## Crystals of space group C2 that contain oxygen: density, band gap, mean nearest-neighbour distance and effective electron mass

The table contains 7 crystals of space group C2 that contain oxygen together with their density, band gap, mean nearest-neighbour distance and effective electron mass, which were calculated with PBE+D3(BJ) in VASP.

```
crystal    density (g/cm³)  band gap (eV)  mean nearest-neighbour distance (Å)  electron mass (mₑ)
SiGe3C2O4            4.700          1.711                                 1.79                0.39
SnSiO4               3.349          2.556                                 1.77                0.62
InAgP2O6             4.819          1.052                                 1.72                0.45
LiInP2O6             3.905          1.930                                 1.69                0.67
SiGeO4               2.913          3.843                                 1.69                0.65
InCuP2O6             4.426          0.531                                 1.67                0.87
CuAuO4F2             5.652          0.474                                 1.63                0.91
```

Of all the crystals in the table, CuAuO4F2 had the largest effective electron mass (0.91 mₑ), and SiGe3C2O4 had the smallest effective electron mass (0.39 mₑ). Crystals with a larger mean nearest-neighbour distance tended to have a smaller effective electron mass.

The trend was broken by SnSiO4 and InAgP2O6: although the mean nearest-neighbour distance of SnSiO4 (1.77 Å) was larger than that of InAgP2O6 (1.72 Å), its effective electron mass (0.62 mₑ) was larger than that of InAgP2O6 (0.45 mₑ). The mean effective electron mass was 0.55 mₑ for the 3 crystals that contain silicon and 0.72 mₑ for the remaining ones.

Band gaps calculated with PBE+D3(BJ) are usually smaller than measured ones.